Each row is one of 8 crystals of two elements. The columns hold mean nearest-neighbour distance and elastic constant C11. The values come from PBEsol calculations run in Quantum ESPRESSO.

```json
[
  {"crystal": "SnO", "structure": "rock salt", "mean nearest-neighbour distance (Å)": 2.52, "C11 (GPa)": 167},
  {"crystal": "ZnNi", "structure": "CsCl type", "mean nearest-neighbour distance (Å)": 2.46, "C11 (GPa)": 166},
  {"crystal": "NiCu2", "structure": "fluorite", "mean nearest-neighbour distance (Å)": 2.33, "C11 (GPa)": 142},
  {"crystal": "BaSi2", "structure": "CdI2 type", "mean nearest-neighbour distance (Å)": 2.70, "C11 (GPa)": 119},
  {"crystal": "CdO", "structure": "zinc blende", "mean nearest-neighbour distance (Å)": 2.19, "C11 (GPa)": 114},
  {"crystal": "GaF3", "structure": "R-3c", "mean nearest-neighbour distance (Å)": 1.90, "C11 (GPa)": 84},
  {"crystal": "HgSe2", "structure": "Pa-3", "mean nearest-neighbour distance (Å)": 2.52, "C11 (GPa)": 48},
  {"crystal": "LiBr", "structure": "zinc blende", "mean nearest-neighbour distance (Å)": 2.51, "C11 (GPa)": 25}
]
```

The elastic constant C11 ranges from 25 GPa for LiBr to 167 GPa for SnO. Knowing the elastic constant C11 of a crystal here says little about its mean nearest-neighbour distance.